**Calculated Young's modulus, elastic constant C33 and elastic constant C44 of crystals of two elements**

The following data cover 11 crystals of two elements. Their Young's modulus, elastic constant C33 and elastic constant C44 were calculated with MEAM, using LAMMPS 22 Jul 2025.

| crystal | Young's modulus (GPa) | C33 (GPa) | C44 (GPa) |
|---|---|---|---|
| Co7Ni2 (P-31m) | 231.3 | 338 | 79.05 |
| CoPt (WC type) | 200.0 | 348 | 55.05 |
| Cu4Pd (I4/m) | 136.6 | 194 | 79.04 |
| MgAl7 (R-3m) | 74.1 | 115 | 28.78 |
| Co5Pd (P4/mmm) | 263.3 | 314 | 118.76 |
| Co7Pd3 (P3m1) | 249.9 | 421 | 101.89 |
| Co2Cu (P-3m1) | 188.0 | 284 | 58.88 |
| CoNi3 (R-3m) | 242.0 | 364 | 81.26 |
| Ni4Pd (R-3m) | 206.7 | 323 | 68.15 |
| Ni3Pd4 (R-3m) | 165.6 | 291 | 52.25 |
| Co5Pd3 (P-6m2) | 200.4 | 332 | 60.21 |

The values of elastic constant C33 span the interval between MgAl7, with 115 GPa, and Co7Pd3, with 421 GPa. There is a general tendency for a higher elastic constant C33 to be accompanied by a higher Young's modulus. The tendency does not hold for CoPt and Co5Pd. Here the crystal with the higher elastic constant C33, CoPt (348 GPa against 314 GPa), has the lower Young's modulus (200.0 GPa against 263.3 GPa). Taking the 7 crystals that contain cobalt separately gives a mean elastic constant C33 of 343 GPa, while the remaining crystals average 231 GPa.